# Table of band gaps for crystals that contain chlorine

The table lists the band gaps of 11 crystals that contain chlorine, calculated with PBE in CP2K. The crystal structures had been relaxed beforehand with r2SCAN. No calculation is needed for the mean atomic mass, which follows from the formula.

| crystal | band gap (eV) | mean atomic mass (u) |
|---|---|---|
| LiCl (rock salt) | 6.433 | 21.20 |
| Na3ScCl4F2 (I4/mmm) | 4.241 | 29.37 |
| K2SnCl6 (Fm-3m) | 2.380 | 45.51 |
| LaCl3 (P6_3/m) | 4.484 | 61.31 |
| LiHgCl3 (cubic perovskite) | 0.000 | 62.78 |
| NaHgCl3 (cubic perovskite) | 0.000 | 65.99 |
| KHgCl3 (cubic perovskite) | 0.000 | 69.21 |
| CsRbPtCl6 (F-43m) | 1.891 | 69.57 |
| RbHgCl3 (cubic perovskite) | 0.000 | 78.48 |
| Tl2SnCl6 (Fm-3m) | 2.372 | 82.24 |
| TlHgCl3 (cubic perovskite) | 0.000 | 102.26 |

On the whole, the band gap falls as the mean atomic mass rises, though not in every case. An exception is Tl2SnCl6: its mean atomic mass is higher than that of LiHgCl3 (82.24 u against 62.78 u), yet its band gap is larger (2.372 eV against 0.000 eV). For the 5 crystals that contain mercury, the band gap averages 0.000 eV. The remaining crystals average 3.633 eV.